Progress table: mean nearest-neighbour distance, density of states near the Fermi level and work function of films that contain platinum

In this round I calculated mean nearest-neighbour distance, density of states near the Fermi level and work function for 11 films that contain platinum using Quantum ESPRESSO 7.5 with PBE, and I list the values here.

```
crystal,crystal structure,film,mean nearest-neighbour distance (Å),DOS within 0.2 eV of the Fermi level (states/eV per atom),work function (eV)
AlPt(110),CsCl type,15.3 Å,2.62,0.376,4.740
PtIrSi2(001),P2_1/m,6.1 Å,2.40,0.386,4.431
PdPtSi(110),half-Heusler,8.1 Å,2.44,0.465,4.977
PtPb(10-10),NiAs type,11.4 Å,2.80,0.522,3.967
Ti2ZnPt(110),P4mm,4.6 Å,2.60,1.017,4.270
NiPt2Mo(100),–,"9 Å, Ni at the surface",2.61,1.163,4.838
PtMo(100),Pmma,4.5 Å,2.62,1.260,5.009
PtRu3(10-10),–,"9 Å, Pt at the surface",2.64,1.362,5.391
Pt3Ir(110),P4/mmm,7.9 Å,2.70,1.617,5.578
PtRu2(010),Immm,3.8 Å,2.57,1.822,5.174
PdPt3(111),Cu3Au type,4.6 Å,2.76,2.186,5.542
```

I see a general tendency for a higher density of states near the Fermi level to go with a larger work function. I note an exception in PtPb(10-10) compared with AlPt(110): its density of states near the Fermi level is higher (0.522 states/eV per atom versus 0.376 states/eV per atom), while its work function is smaller (3.967 eV versus 4.740 eV). Ti2ZnPt(110) and PdPtSi(110) break the tendency as well. In my results Ti2ZnPt(110) has the higher density of states near the Fermi level, 1.017 states/eV per atom against 0.465 states/eV per atom for PdPtSi(110), while its work function of 4.270 eV is smaller than the 4.977 eV I obtained for PdPtSi(110). PdPt3(111) comes out with the highest density of states near the Fermi level in the table, 2.186 states/eV per atom, while the lowest density of states near the Fermi level, 0.376 states/eV per atom, belongs to AlPt(110).